The following band gap, surface energy and mean nearest-neighbour distance values were obtained from GPAW calculations with r2SCAN. The set comprised 12 films with (11-20) faces.

```
crystal,crystal structure,film,band gap (eV),surface energy (J/m²),mean nearest-neighbour distance (Å)
Zr(11-20),hcp,4.8 Å,0.00,1.75,3.0184
YTlS2(11-20),R-3m,5.9 Å,1.24,0.83,2.7719
CsGeCl3(11-20),R3m,7.7 Å,3.56,0.08,2.5754
NbP(11-20),WC type,9.9 Å,0.00,2.47,2.4985
NbS(11-20),WC type,6.5 Å,0.00,1.32,2.4603
AlTlAsP(11-20),P3m1,10.3 Å,0.88,0.44,2.4512
Al2GaAs3(11-20),P3m1,8.0 Å,1.46,0.80,2.4348
MoP(11-20),WC type,8.0 Å,0.00,2.59,2.4120
Al2SbP(11-20),R3m,4.1 Å,2.18,0.55,2.3766
Ga2BAs3(11-20),P3m1,7.7 Å,1.03,0.54,2.2399
Si3C(11-20),P3m1,5.1 Å,0.00,1.05,1.9652
Al2PN(11-20),P3m1,6.9 Å,1.99,0.45,1.9584
```

The highest surface energy in the table belonged to MoP(11-20), at 2.59 J/m², and the lowest to CsGeCl3(11-20), at 0.08 J/m². Crystals with a larger band gap generally had a lower surface energy. Al2GaAs3(11-20) and AlTlAsP(11-20) went against this trend. Al2GaAs3(11-20) had the larger band gap of the two (1.46 eV against 0.88 eV), yet its surface energy was higher: 0.80 J/m² against 0.44 J/m². Averaged over the 4 crystals that contain aluminium, the surface energy was 0.56 J/m². For the rest it was 1.33 J/m².